# Table of formation energy, mean nearest-neighbour distance and band gap for crystals of space group C2

This table covers 14 crystals of space group C2. For each of them it gives the formation energy, mean nearest-neighbour distance and band gap. The values come from optB88-vdW calculations run in SIESTA.

| crystal | formation energy (eV/atom) | mean nearest-neighbour distance (Å) | band gap (eV) |
|---|---|---|---|
| KLiTaNbO6 | -2.89 | 2.059 | 3.61 |
| LiTaNbAgO6 | -2.54 | 2.014 | 2.25 |
| KInP2S7 | -0.75 | 2.237 | 1.82 |
| SiSnPb2Cl12 | -1.28 | 2.462 | 1.82 |
| MgZnFe2F10 | -2.68 | 1.939 | 1.06 |
| Mg3HgGe2Se8 | -0.74 | 2.506 | 0.85 |
| SnCO4 | -1.26 | 1.676 | 0.70 |
| MgHg3Ge2Se8 | -0.45 | 2.526 | 0.41 |
| MgZnCo2F10 | -2.43 | 1.928 | 0.20 |
| MgV2ZnF10 | -3.13 | 1.933 | 0.18 |
| Si5Sn7 | 0.13 | 2.590 | 0.00 |
| Ti2TaAl2W3 | -0.13 | 2.587 | 0.00 |
| TaNb2Al2W3 | -0.10 | 2.621 | 0.00 |
| TaAl2W3Mo2 | -0.14 | 2.587 | 0.00 |

The formation energy and the mean nearest-neighbour distance tend to rise together. This holds for most, though not necessarily all, entries. SnCO4 and KLiTaNbO6 go against this tendency. SnCO4 has the higher formation energy, -1.26 eV/atom against -2.89 eV/atom. Yet its mean nearest-neighbour distance is smaller, 1.676 Å against 2.059 Å. No crystal in the table exceeds the formation energy of Si5Sn7, which is 0.13 eV/atom. None falls below that of MgV2ZnF10, which is -3.13 eV/atom. The 3 crystals that contain fluorine have a mean formation energy of -2.75 eV/atom. The others have a mean of -0.92 eV/atom.